## Density and volume per atom of crystals that contain sulfur

We calculate the density and volume per atom of 8 crystals that contain sulfur with LDA in SIESTA 5.4.2, and the following table reports the results. We derive the mean atomic mass from the formula alone, not from the calculations. As a rule, LDA yields slightly smaller volumes than measurement and therefore slightly larger densities.

<table>
<tr><th>crystal</th><th>structure</th><th>mean atomic mass (u)</th><th>density (g/cm³)</th><th>volume per atom (Å³)</th></tr>
<tr><td>Al2CS</td><td>I-42d</td><td>24.5</td><td>2.717</td><td>15.0</td></tr>
<tr><td>TiMoS4</td><td>P2/m</td><td>45.3</td><td>4.330</td><td>17.4</td></tr>
<tr><td>W2SeS3</td><td>Cm</td><td>90.5</td><td>8.528</td><td>17.6</td></tr>
<tr><td>Zr3Te2S</td><td>R32</td><td>93.5</td><td>7.331</td><td>21.2</td></tr>
<tr><td>TiSn3Se6S2</td><td>P3m1</td><td>78.5</td><td>5.613</td><td>23.2</td></tr>
<tr><td>Cd3SeS2</td><td>P3m1</td><td>80.1</td><td>5.381</td><td>24.7</td></tr>
<tr><td>GaIn3Se3S</td><td>P3m1</td><td>85.4</td><td>5.356</td><td>26.5</td></tr>
<tr><td>InCdSbS</td><td>R3m</td><td>95.3</td><td>5.440</td><td>29.1</td></tr>
</table>

For the density, W2SeS3 marks the upper end of the table at 8.528 g/cm³, and Al2CS marks the lower end at 2.717 g/cm³. Crystals with a higher mean atomic mass mostly have a higher density as well.

GaIn3Se3S and TiSn3Se6S2 depart from the trend. With a mean atomic mass of 85.4 u, GaIn3Se3S exceeds TiSn3Se6S2 (78.5 u), yet the density of GaIn3Se3S, 5.356 g/cm³, is lower than that of TiSn3Se6S2, 5.613 g/cm³. The lower density of GaIn3Se3S compared with TiSn3Se6S2 comes from the space its atoms fill. With a volume per atom of 26.5 Å³ against 23.2 Å³, GaIn3Se3S falls below TiSn3Se6S2 in density despite its heavier atoms.